Calculated mean nearest-neighbour distance and Fermi velocity of crystals of space group P-6m2

This table contains calculated mean nearest-neighbour distance and Fermi velocity for 9 crystals of space group P-6m2. Method: RPBE. Code: VASP 6.6.1. The column of mean atomic mass is obtained directly from the composition.

```
crystal,mean nearest-neighbour distance (Å),mean Fermi velocity (×10⁵ m/s),mean atomic mass (u)
VMoN2,2.1198,3.46,44
NbMoN2,2.1977,3.62,54
TaNbC2,2.2494,4.36,74
HfNbN2,2.2539,4.37,75
TaMoN2,2.2045,3.20,76
TiAlW,2.6607,4.83,86
LaZnAg,2.9645,3.77,104
HfNb3,2.9702,3.53,114
HfTa3,2.9776,3.31,180
```

Sorting by mean atomic mass does not bring the values of Fermi velocity into any recognizable order. The 3 crystals that contain molybdenum have a mean Fermi velocity of 3.43 ×10⁵ m/s, the remaining ones 4.03 ×10⁵ m/s. The Fermi velocity shows no steady trend down the group: VMoN2 3.46 ×10⁵ m/s, NbMoN2 3.62 ×10⁵ m/s, TaMoN2 3.20 ×10⁵ m/s.